# Crystals that contain cobalt: Fermi velocity, density of states near the Fermi level and maximum atomic spin moment

We calculated the Fermi velocity, density of states near the Fermi level and maximum atomic spin moment of 15 crystals that contain cobalt. The method was PBE, and the program was SIESTA. Structural relaxation was done separately, using PBEsol. The mean atomic mass is derived from the formula of each crystal. It is not an output of the calculations.

| crystal | mean Fermi velocity (×10⁵ m/s) | mean atomic mass (u) | DOS within 0.2 eV of the Fermi level (states/eV per atom) | max. spin moment of an atom (μB) |
|---|---|---|---|---|
| MnCo3 (Cu3Au type) | 2.7 | 58 | 1.350 | 2.26 |
| Co2NiCu (I4/mmm) | 2.7 | 60 | 1.142 | 1.68 |
| CoNiPt2 (Cm) | 2.9 | 127 | 1.141 | 1.89 |
| CoNiPdPt (P4mm) | 3.4 | 105 | 1.103 | 1.92 |
| CoNiCu (P3m1) | 3.1 | 60 | 1.037 | 1.63 |
| CoAg (R-3m) | 3.4 | 83 | 1.021 | 1.75 |
| Fe2CoPt (Pmmm) | 3.1 | 91 | 0.994 | 2.75 |
| Co3Cu (P-6m2) | 2.8 | 60 | 0.977 | 1.57 |
| CoCu (Cmmm) | 3.3 | 61 | 0.960 | 1.62 |
| TaCo2Cu (P3m1) | 2.9 | 91 | 0.931 | 1.69 |
| AlCo (R-3m) | 3.3 | 43 | 0.906 | 0.71 |
| AlCoAu (P3m1) | 3.1 | 94 | 0.735 | 1.01 |
| CoCu2Ag (R-3m) | 4.3 | 73 | 0.673 | 1.63 |
| AlCo (WC type) | 4.5 | 43 | 0.642 | 0.65 |
| Al2Co (P-3m1) | 4.8 | 38 | 0.583 | 0.53 |

The density of states near the Fermi level generally increases with the maximum atomic spin moment. This holds for most, though not necessarily all, of the crystals. An example against the trend is Fe2CoPt. Its maximum atomic spin moment of 2.75 μB exceeds the 1.68 μB of Co2NiCu. Its density of states near the Fermi level of 0.994 states/eV per atom is nonetheless lower than that of Co2NiCu, which is 1.142 states/eV per atom.

The mean maximum atomic spin moment is 0.72 μB for the 4 crystals that contain aluminium. It is 1.85 μB for all other crystals listed. The maximum atomic spin moment of Fe2CoPt is the largest in this set, at 2.75 μB. At the other end, Al2Co has a maximum atomic spin moment of 0.53 μB.